**Calculated ionisation energy and minimum direct gap for films that contain potassium**

We consider 18 films that contain potassium. Their ionisation energy and minimum direct gap were calculated with GPAW 26.7.0 at the HSE06@PBE level and are listed below. The crystal structures had been relaxed with PBE before these calculations.

| crystal | crystal structure | film | ionisation energy (eV) | minimum direct gap (eV) |
|---|---|---|---|---|
| K2Pb2SbP(11-20) | P3m1 | 6.7 Å | 3.700 | 0.8 |
| K3P(0001) | P6_3/mmc | 20.3 Å | 2.558 | 0.9 |
| KMgAs(100) | P4/nmm | 9.2 Å | 3.923 | 1.5 |
| KMgSb(100) | P4/nmm | 19.4 Å | 3.995 | 1.6 |
| CsKTe3(110) | Cmc2_1 | 6.9 Å | 4.767 | 1.8 |
| KSbS2(001) | C2/c | 5.9 Å | 5.380 | 2.2 |
| K2PtBr6(111) | Fm-3m | 12.2 Å | 7.114 | 2.4 |
| K2PdCl6(111) | Fm-3m | 23.0 Å | 7.864 | 2.4 |
| RbKS(111) | – | 9 Å, K at the surface | 4.032 | 2.9 |
| K2PtCl6(111) | Fm-3m | 11.5 Å | 7.836 | 3.4 |
| K2PtF6(10-10) | P-3m1 | 20.4 Å | 7.395 | 4.6 |
| KI(001) | rock salt | 14.4 Å | 6.418 | 4.8 |
| K2NaCl3(11-20) | P-3m1 | 6.5 Å | 6.804 | 5.4 |
| KCaCO3F(11-20) | P-6m2 | 7.7 Å | 7.078 | 5.5 |
| K3BrCl2(11-20) | P-6m2 | 4.5 Å | 7.292 | 5.7 |
| RbKCl2(110) | P4/mmm | 19.7 Å | 7.091 | 6.0 |
| Rb2K3F5(001) | – | 14 Å, Rb at the surface | 7.152 | 6.7 |
| K2SiF6(110) | Fm-3m | 8.8 Å | 10.124 | 8.8 |

K2SiF6(110) shows the largest minimum direct gap in the table (8.8 eV), while the smallest belongs to K2Pb2SbP(11-20) (0.8 eV). A tendency can be seen in the table: a higher ionisation energy mostly comes with a larger minimum direct gap. Not every pair follows this pattern. For K2PdCl6(111) the ionisation energy is 7.864 eV and for KCaCO3F(11-20) it is 7.078 eV, so K2PdCl6(111) has the higher ionisation energy, yet the minimum direct gap of K2PdCl6(111), 2.4 eV, is smaller than the 5.5 eV of KCaCO3F(11-20). Separating the 4 crystals that contain fluorine from the others gives mean minimum direct gaps of 6.4 eV and 3.0 eV, respectively. Although the ionisation energy is almost equal for K2PtBr6(111) (7.114 eV) and Rb2K3F5(001) (7.152 eV), the minimum direct gap differs markedly, at 2.4 eV against 6.7 eV.